Using SevenNet with SevenNet-0+D3(BJ), the elastic constant C11, lattice parameter a and density were calculated for 7 crystals with the zinc-blende structure, and the table below gives the values.

| crystal | C11 (GPa) | a (Å) | density (g/cm³) |
|---|---|---|---|
| HgSe | 53.4 | 6.19 | 7.8 |
| HgTe | 43.9 | 6.56 | 7.7 |
| HgS | 57.2 | 5.93 | 7.4 |
| CdO | 105.0 | 5.11 | 6.4 |
| ZnO | 155.4 | 4.60 | 5.6 |
| BeO | 351.8 | 3.80 | 3.0 |
| MgO | 153.3 | 4.58 | 2.8 |

The density spans from 2.8 g/cm³ for MgO up to 7.8 g/cm³ for HgSe. Where the lattice parameter a is larger, the density is mostly higher too. Against this trend, HgTe has a larger lattice parameter a than HgSe (6.56 Å and 6.19 Å), but a density that is lower, 7.7 g/cm³ as opposed to 7.8 g/cm³.